The following table collects calculated electron affinity, ionisation energy and minimum direct gap for 9 films that contain germanium. We obtain them with r2SCAN in the unnamed plane-wave code. PBEsol provides the relaxed crystal structures that these calculations start from.

```
crystal            crystal structure             film  electron affinity (eV)  ionisation energy (eV)  minimum direct gap (eV)
SiGeSn(11-20)                   P3m1  4.2 Å, H-capped                     3.0                    5.11                    2.230
SiGe2Sn(11-20)                  P3m1  6.2 Å, H-capped                     3.1                    5.17                    2.349
SiGeSn2(11-20)                   R3m  4.2 Å, H-capped                     3.2                    5.14                    2.043
Ge2Sn(11-20)                    P3m1  8.5 Å, H-capped                     3.6                    4.61                    1.159
GeSn4Te2S3(010)                  R3m            8.3 Å                     3.7                    4.72                    1.134
Hf2CoCuGe2(11-20)                R3m            4.1 Å                     3.8                    4.05                    0.224
Si3GeSn2C4(11-20)                R3m            3.4 Å                     3.9                    4.88                    1.175
Si4Ge3SnC2(010)                   Cm            3.6 Å                     4.0                    5.05                    1.101
Si3GeC(010)                       Cm            7.1 Å                     4.9                    5.02                    0.338
```

In most cases, a crystal with a larger electron affinity shows a smaller minimum direct gap. Si3GeSn2C4(11-20) runs against this tendency: its electron affinity is larger than that of GeSn4Te2S3(010) (3.9 eV against 3.7 eV), yet its minimum direct gap is larger (1.175 eV against 1.134 eV). The comparison of Si4Ge3SnC2(010) with Hf2CoCuGe2(11-20) shows the same kind of departure. With 4.0 eV against 3.8 eV, Si4Ge3SnC2(010) has the larger electron affinity, but its minimum direct gap of 1.101 eV is larger than that of Hf2CoCuGe2(11-20), which is 0.224 eV. The minimum direct gap ranges from 0.224 eV for Hf2CoCuGe2(11-20) to 2.349 eV for SiGe2Sn(11-20). Splitting the table, we find a mean minimum direct gap of 1.539 eV for the 6 crystals that contain silicon and of 0.839 eV for all others.